**Crystals of space group R-3m, calculated band gaps**

For 13 crystals of space group R-3m, the table lists band gaps as calculated at the G0W0@PBEsol level in VASP 6.6.1. I took the structures from an earlier relaxation at the PBEsol level. Note on the table: the mean atomic mass is taken from the formula and is not a calculated quantity.

```json
[
  {"crystal": "Li2HCl", "band gap (eV)": 6.10, "mean atomic mass (u)": 12.6},
  {"crystal": "CaZnO2", "band gap (eV)": 4.46, "mean atomic mass (u)": 34.4},
  {"crystal": "KLaS2", "band gap (eV)": 4.02, "mean atomic mass (u)": 60.5},
  {"crystal": "RbYS2", "band gap (eV)": 3.66, "mean atomic mass (u)": 59.6},
  {"crystal": "RbLaSe2", "band gap (eV)": 3.44, "mean atomic mass (u)": 95.6},
  {"crystal": "LiScS2", "band gap (eV)": 2.86, "mean atomic mass (u)": 29.0},
  {"crystal": "LiRhO2", "band gap (eV)": 2.55, "mean atomic mass (u)": 35.5},
  {"crystal": "RbBiS2", "band gap (eV)": 2.12, "mean atomic mass (u)": 89.6},
  {"crystal": "LiCoO2", "band gap (eV)": 1.84, "mean atomic mass (u)": 24.5},
  {"crystal": "YTlSe2", "band gap (eV)": 1.77, "mean atomic mass (u)": 112.8},
  {"crystal": "NaCoO2", "band gap (eV)": 1.72, "mean atomic mass (u)": 28.5},
  {"crystal": "MgZnSe2", "band gap (eV)": 1.20, "mean atomic mass (u)": 61.9},
  {"crystal": "SiGe", "band gap (eV)": 0.92, "mean atomic mass (u)": 50.4}
]
```

There is no evident tendency linking band gap and mean atomic mass among these entries. At the top end of band gap is Li2HCl with 6.10 eV. At the bottom end is SiGe with 0.92 eV.